### Volume per atom and density for a set of crystals that contain oxygen

For 18 crystals that contain oxygen, the table gives the volume per atom and density. The calculations used PET-OMat-S+D3(BJ) as implemented in UPET 0.3.1.

\begin{tabular}{lrrr}
\hline
crystal & structure & volume per atom (Å³) & density (g/cm³) \\
\hline
HfSnO4 & P4/mmm & 10.97 & 9.11 \\
LaAlO3 & R-3c & 10.90 & 6.52 \\
La3NbO7 & Cmcm & 14.92 & 6.29 \\
KLaSn2O6 & P4/mmm & 13.63 & 6.23 \\
SrSnO3 & cubic perovskite & 13.65 & 6.19 \\
Ag2CO3 & P2\_1/m & 12.54 & 6.08 \\
LiBiTeO6 & Imma & 15.79 & 5.14 \\
YScO3 & P3m1 & 12.29 & 4.92 \\
NiO2 & R-3m & 10.57 & 4.75 \\
Cu2SeSO8 & Amm2 & 11.65 & 4.35 \\
NbVO5 & Pm & 12.56 & 4.23 \\
SiO2 & fluorite & 7.89 & 4.22 \\
Cu2SO4 & Fddd & 12.58 & 4.21 \\
ZrTi3O8 & C222 & 12.22 & 4.11 \\
ZrMo2O8 & P-3m1 & 16.60 & 3.74 \\
Al2SiO5 & Cmcm & 9.33 & 3.60 \\
ZrTiO4 & Pmn2\_1 & 19.11 & 2.94 \\
KClO4 & F-43m & 17.61 & 2.18 \\
\hline
\end{tabular}

ZrTiO4 has the largest volume per atom, at 19.11 Å³, and SiO2 the smallest, at 7.89 Å³. The density shows no clear trend with the volume per atom. The density follows from the mean atomic mass and the volume per atom. Dividing the mass in u by the volume in Å³ and multiplying by 1.6605 gives the density in g/cm³. Crystals that contain zirconium (3 of them) have a mean volume per atom of 15.98 Å³, compared with 12.46 Å³ for the others.